For 9 crystals of two elements, the mean nearest-neighbour distance and c-axis lattice thermal conductivity at 300 K were calculated with PET-MAD-S 1.6, using UPET. The results are given in the following table. The mean atomic mass in the table is not a result of the calculations. It follows directly from the chemical formula.

```
crystal,mean nearest-neighbour distance (Å),c-axis lattice thermal conductivity at 300 K (W/(m K)),mean atomic mass (u)
AlSb (P4_2/mnm),2.660,23.9,74
MgSe (wurtzite),2.578,25.9,52
CdAs2 (I4_122),2.534,4.3,87
AlAs (P4_2/mnm),2.443,43.9,51
SiGe (P-6m2),2.380,66.2,50
Si7Ge (R3m),2.359,43.6,34
ZnS (P6_3mc),2.334,34.4,49
ScN (P6_3/mmc),2.139,119.1,29
GeO2 (I4_1/amd),1.864,34.3,35
```

Among these crystals the c-axis lattice thermal conductivity at 300 K is highest for ScN (119.1 W/(m K)) and lowest for CdAs2 (4.3 W/(m K)). In general, the mean atomic mass is lower where the c-axis lattice thermal conductivity at 300 K is higher. Compared with GeO2, AlAs has a higher c-axis lattice thermal conductivity at 300 K, 43.9 W/(m K) against 34.3 W/(m K). Its mean atomic mass, however, is higher: 51 u against 35 u. SiGe and Si7Ge form a further pair that does not follow the tendency. For SiGe the c-axis lattice thermal conductivity at 300 K is 66.2 W/(m K) and for Si7Ge it is 43.6 W/(m K), so the c-axis lattice thermal conductivity at 300 K of SiGe is higher. The mean atomic mass of SiGe, 50 u, is still higher than that of Si7Ge, 34 u.